Calculated band gap and volume per atom of crystals that contain nitrogen

GPAW calculations with r2SCAN+D3(BJ) gave the band gap and volume per atom of the 10 crystals that contain nitrogen tabulated below.

```
crystal	band gap (eV)	volume per atom (Å³)
Al2GaInN4 (P-42m)	2.4	11.80
CdSiN2 (P-6m2)	0.0	14.03
AlGa2N3 (P3m1)	2.9	11.20
LiMgN (half-Heusler)	3.0	10.05
Si3N4 (P6_3/m)	5.0	10.39
AlB3N4 (P-6m2)	3.0	10.65
LiZnN (half-Heusler)	1.1	9.46
Al3B3As2N4 (P3m1)	0.0	12.97
CaMg2PN (P4/mmm)	0.8	16.32
MgSiN2 (P-6m2)	0.0	12.79
```

Band gap and volume per atom tend to run opposite ways: a larger band gap mostly means a smaller volume per atom. The tendency fails for AlB3N4 compared with LiZnN: band gap 3.0 eV against 1.1 eV, yet volume per atom 10.65 Å³ against 9.46 Å³, so its volume per atom is larger despite its larger band gap. The volume per atom ranges from 9.46 Å³ for LiZnN to 16.32 Å³ for CaMg2PN.